## Point defects in crystals that contain nitrogen compared by distance to the site's neighbours, change in volume per atom and density of states near the Fermi level

This table gives the distance to the site's neighbours, change in volume per atom and density of states near the Fermi level of 13 point defects in crystals that contain nitrogen. The figures were calculated, using r2SCAN within the unnamed code.

\begin{tabular}{lrrrrr}
\hline
crystal & crystal structure & defect & mean distance to neighbours (Å) & change in volume (\%) & DOS within 0.4 eV of the Fermi level (states/eV per atom) \\
\hline
Al2PN & C222 & S-doped, +0.8\% biaxial strain in the (110) plane, cell of 32 atoms & 2.34 & -0.44 & 0.1 \\
Hf3CN2 & C2/c & O-doped, cell of 36 atoms & 2.36 & 0.13 & 0.2 \\
W2MoN3 & P-6m2 & Se-doped, +2\% biaxial strain in the (0001) plane, cell of 24 atoms & 2.41 & 2.80 & 0.5 \\
HfTi4N5 & R-3m & Pb-doped, cell of 40 atoms & 2.39 & 2.26 & 0.4 \\
Zr3HfNb2N6 & P-6m2 & 16.7\% Sn & 2.80 & 3.85 & 0.3 \\
AcN & wurtzite & La-doped, cell of 36 atoms & 2.46 & -0.70 & 0.0 \\
Ti6NbN7 & R-3m & 4.76\% C & 2.13 & 0.34 & 0.4 \\
Hf2Ti4C3N3 & Cm & F-doped, cell of 24 atoms & 2.33 & 1.00 & 0.3 \\
WN & WC type & 12.5\% La & 2.44 & 8.46 & 0.4 \\
Sc4InN3 & P6\_3/mmc & Ta-doped, cell of 48 atoms & 2.10 & -0.70 & 0.2 \\
ZrHf2NbN4 & Cmmm & Cl-doped, cell of 32 atoms & 2.52 & 3.34 & 0.3 \\
Ti2N & rutile & 25\% Hf & 2.21 & 6.40 & 0.5 \\
ZrN & Immm & 6.25\% Hf, +3\% biaxial strain in the (110) plane & 2.27 & -0.11 & 0.3 \\
\hline
\end{tabular}

As a general trend, a crystal with a larger change in volume per atom tends to have a higher density of states near the Fermi level too. Compare Zr3HfNb2N6 with 16.7% Sn with Ti6NbN7 with 4.76% C. The change in volume per atom is 3.85 % for Zr3HfNb2N6 with 16.7% Sn and 0.34 % for Ti6NbN7 with 4.76% C, so Zr3HfNb2N6 with 16.7% Sn has the larger change in volume per atom, but its density of states near the Fermi level is lower: 0.3 states/eV per atom against 0.4 states/eV per atom.